Crystals that contain boron: density, formation energy and mean nearest-neighbour distance

Listed below are 19 crystals that contain boron together with their density, formation energy and mean nearest-neighbour distance. The values come from r2SCAN calculations performed in the unnamed code. The mean atomic mass is not a calculated result but follows directly from the chemical formula. These results do not indicate whether every crystal listed can be made. Some of them exist only on paper.

| crystal | structure | density (g/cm³) | formation energy (eV/atom) | mean atomic mass (u) | mean nearest-neighbour distance (Å) |
|---|---|---|---|---|---|
| Ga6Si2B | P-62m | 5.6 | 0.437 | 54 | 2.55 |
| Al2CuB6 | R-3m | 4.0 | 0.046 | 20 | 1.94 |
| LiAuB2C2 | P-3m1 | 6.3 | -0.026 | 42 | 1.88 |
| Fe4NiPd3B8 | Cm | 8.2 | -0.077 | 43 | 1.97 |
| B13C2 | R-3m | 2.5 | -0.107 | 11 | 1.63 |
| GaAg2BTe3Se | P1 | 6.0 | -0.148 | 95 | 2.36 |
| AlGaW2B2 | Amm2 | 11.7 | -0.242 | 81 | 2.16 |
| In5BP6 | Cm | 4.7 | -0.261 | 64 | 2.31 |
| Al2GaB3P6 | P3m1 | 3.0 | -0.276 | 28 | 2.10 |
| LuGaB4 | Cmmm | 7.9 | -0.314 | 48 | 1.96 |
| AlIn2BN4 | Cm | 5.8 | -0.362 | 40 | 1.79 |
| Ta4BC | P4/mcc | 15.6 | -0.403 | 124 | 2.42 |
| NiMo3B3 | Cmcm | 8.8 | -0.514 | 54 | 2.09 |
| Nb6B3C | Amm2 | 8.0 | -0.621 | 60 | 2.20 |
| Ta3NbB4 | Pm-3m | 11.7 | -0.711 | 85 | 2.29 |
| LaLuRh6B4 | P6/mmm | 10.2 | -0.737 | 81 | 2.35 |
| NbB2 | I4_1/amd | 6.9 | -0.738 | 38 | 2.00 |
| LiBS2 | I-42d | 2.3 | -0.938 | 20 | 2.06 |
| Zr4BN3 | Pm-3m | 6.9 | -1.672 | 52 | 2.33 |

There is a general tendency for the mean nearest-neighbour distance to increase along with the mean atomic mass, with some departures from it. Ta3NbB4 and Ga6Si2B run counter to this tendency. Ta3NbB4 has the higher mean atomic mass of the two, 85 u against 54 u, but a smaller mean nearest-neighbour distance, 2.29 Å against 2.55 Å.